Below are 6 crystals that contain strontium. Their elastic constant C11 and Poisson's ratio were calculated with HSE06. The program was the unnamed code.

```
crystal	C11 (GPa)	Poisson's ratio
SrCuAuGe2 (I-4m2)	142.87	0.27
SrCuAgGe2 (I-4m2)	125.62	0.26
Sr6SiGeO2 (P4/mmm)	107.89	0.18
SrYFe2O5 (P4/mmm)	301.06	0.29
BaSr2CaSb2O (I4mm)	81.23	0.23
SrMnWO6 (P312)	248.13	0.30
```

The Poisson's ratio and the elastic constant C11 tend to rise together. There may be exceptions. Not every pair follows the trend. For BaSr2CaSb2O, the Poisson's ratio is 0.23 and the elastic constant C11 is 81.23 GPa. For Sr6SiGeO2, they are 0.18 and 107.89 GPa. So BaSr2CaSb2O has the higher Poisson's ratio but the lower elastic constant C11. Averaged over the 3 crystals that contain germanium, the Poisson's ratio is 0.24. Averaged over the others, it is 0.27. The Poisson's ratio ranges from 0.18 for Sr6SiGeO2 to 0.30 for SrMnWO6.